**Computed ionisation energy and minimum direct gap of selected films with (11-20) faces**

For 17 films with (11-20) faces, ionisation energy and minimum direct gap were computed at the PBEsol level using VASP 6.6.1 and are summarized in the table.

\begin{tabular}{lrrrr}
\hline
crystal & crystal structure & film & ionisation energy (eV) & minimum direct gap (eV) \\
\hline
La2ScAlO6(11-20) & R-3 & 5.6 Å & 5.88 & 3.94 \\
MgO(11-20) & wurtzite & 8.3 Å & 5.65 & 3.07 \\
ZnSe(11-20) & wurtzite & 6.0 Å & 5.92 & 2.32 \\
HfTeO(11-20) & P3m1 & 3.5 Å & 5.95 & 2.09 \\
Hg2TeS(11-20) & P3m1 & 4.4 Å & 5.36 & 1.57 \\
Al3In2As3P2(11-20) & R3m & 8.1 Å & 5.35 & 1.49 \\
ZnCdTeSe(11-20) & R3m & 8.6 Å & 5.47 & 1.48 \\
ScAlP2(11-20) & P3m1 & 8.0 Å & 5.06 & 1.39 \\
GaIn4Sb5(11-20) & R3m & 4.6 Å & 4.83 & 1.29 \\
Mg2Zn5Cd3O10(11-20) & – & 8 Å, Mg at the surface & 5.63 & 1.15 \\
ZrSiC2(11-20) & P6\_3mc & 6.6 Å & 3.54 & 0.95 \\
GaInSbP(11-20) & R3m & 8.4 Å & 4.83 & 0.95 \\
In3As2P(11-20) & P3m1 & 6.4 Å & 5.01 & 0.77 \\
Ga2CuAgO4(11-20) & P-6m2 & 6.0 Å & 4.93 & 0.58 \\
In2SbAs(11-20) & R3m & 11.2 Å & 4.69 & 0.55 \\
Zn5Si5C5S3O2(11-20) & – & 8 Å, O at the surface & 4.57 & 0.49 \\
GeSnPbC(11-20) & R3m & 8.1 Å & 4.26 & 0.36 \\
\hline
\end{tabular}

The minimum direct gap of La2ScAlO6(11-20), 3.94 eV, is the maximum of the set. The minimum, 0.36 eV, belongs to GeSnPbC(11-20). Crystals with a larger minimum direct gap tend to have a higher ionisation energy. For Al3In2As3P2(11-20) and Mg2Zn5Cd3O10(11-20) the trend does not hold: Al3In2As3P2(11-20) has the larger minimum direct gap (1.49 eV, 1.15 eV for Mg2Zn5Cd3O10(11-20)), and its ionisation energy of 5.35 eV is lower than the 5.63 eV of Mg2Zn5Cd3O10(11-20). The tendency is also broken by ZrSiC2(11-20) relative to In2SbAs(11-20): minimum direct gap of 0.95 eV against 0.55 eV, but ionisation energy of 3.54 eV against 4.69 eV, so the ionisation energy of ZrSiC2(11-20) is lower despite its larger minimum direct gap. Averaged over the 3 crystals that contain carbon, the minimum direct gap is 0.60 eV. The other crystals average 1.62 eV.